Calculations with PBE in CP2K gave the density of states near the Fermi level and work function of 11 films with (11-20) faces, which are collected in the table. Before these calculations, the structures were relaxed with PBEsol, which is not the method used here.

| crystal | crystal structure | film | DOS within 0.2 eV of the Fermi level (states/eV per atom) | work function (eV) |
|---|---|---|---|---|
| LiOsO3(11-20) | R3c | 10.1 Å | 0.45 | 5.2 |
| IrRu(11-20) | WC type | 6.8 Å | 1.41 | 4.7 |
| CrSb(11-20) | NiAs type | 5.9 Å | 0.54 | 4.3 |
| SiGeC(11-20) | P3m1 | 9.9 Å | 0.25 | 4.2 |
| TaNbC2(11-20) | R-3m | 9.4 Å | 0.37 | 4.0 |
| NbCu(11-20) | NiAs type | 6.0 Å | 1.04 | 3.9 |
| ScTaC2(11-20) | R-3m | 9.5 Å | 0.27 | 3.7 |
| NbVC2(11-20) | P-6m2 | 8.8 Å | 0.63 | 3.6 |
| YB2(11-20) | P6/mmm | 8.2 Å | 0.36 | 3.0 |
| Y(11-20) | hcp | 5.4 Å | 2.04 | 2.9 |
| NaMoO2(11-20) | R-3m | 8.5 Å | 0.35 | 2.3 |

The largest work function in the table is that of LiOsO3(11-20), at 5.2 eV, and the smallest is that of NaMoO2(11-20), at 2.3 eV. No clear connection between the density of states near the Fermi level and the work function is apparent in these data.